Calculated density of states near the Fermi level, outward shift of the neighbours and defect formation energy across point defects in crystals that contain titanium

Calculations with PBEsol in VASP supply the density of states near the Fermi level, outward shift of the neighbours and defect formation energy of 9 point defects in crystals that contain titanium, which the following table sets side by side.

| crystal | crystal structure | defect | DOS within 0.4 eV of the Fermi level (states/eV per atom) | mean outward shift of neighbours (Å) | defect formation energy (eV) |
|---|---|---|---|---|---|
| Ba2TiNbO6 | P4/mmm | O vacancy (next to 2 Nb), cell of 29 atoms | 0.321 | 0.039 | 6.580 |
| Zr2HfTiN4 | Pmm2 | N vacancy (site 2 of 4), cell of 31 atoms | 0.372 | 0.061 | 3.470 |
| Ti4MoN5 | C2/m | Ti vacancy (site 2 of 2), cell of 29 atoms | 0.364 | 0.044 | 3.074 |
| HfTi5N6 | P2/m | N vacancy (site 3 of 4), cell of 23 atoms | 0.402 | 0.064 | 2.948 |
| Ti2Mo2CN | I-4m2 | Mo vacancy, cell of 29 atoms | 0.634 | −0.004 | 2.597 |
| TiTa2NbAl12 | Pmmm | Ta-on-Al antisite (site 2 of 6), cell of 32 atoms | 0.305 | 0.017 | 1.023 |
| TiFe | CsCl type | Fe vacancy, cell of 31 atoms | 0.433 | −0.058 | 0.919 |
| TiTaC2 | R-3m | Ta-on-Ti antisite, cell of 28 atoms | 0.294 | 0.016 | 0.553 |
| TiNbCo4 | F-43m | Ti-on-Co antisite, cell of 24 atoms | 1.359 | 0.013 | 0.007 |

The largest outward shift of the neighbours belongs to the N vacancy in HfTi5N6 (0.064 Å) and the smallest to the Fe vacancy in TiFe (−0.058 Å). Crystals with a higher defect formation energy mostly have a larger outward shift of the neighbours as well. The trend does not hold for the O vacancy in Ba2TiNbO6 and the N vacancy in HfTi5N6. The defect formation energy of the O vacancy in Ba2TiNbO6 (6.580 eV) exceeds that of the N vacancy in HfTi5N6 (2.948 eV), while the outward shift of the neighbours of the O vacancy in Ba2TiNbO6 (0.039 Å) is smaller than the 0.064 Å of the N vacancy in HfTi5N6. The Mo vacancy in Ti2Mo2CN likewise defies the tendency when set against the Ta-on-Ti antisite in TiTaC2. Its defect formation energy reaches 2.597 eV, while the Ta-on-Ti antisite in TiTaC2 stops at 0.553 eV. Yet the outward shift of the neighbours of the Mo vacancy in Ti2Mo2CN, −0.004 Å, is smaller than that of the Ta-on-Ti antisite in TiTaC2, 0.016 Å. On average, the outward shift of the neighbours comes to 0.041 Å for the 4 crystals that contain nitrogen and to 0.005 Å for the rest.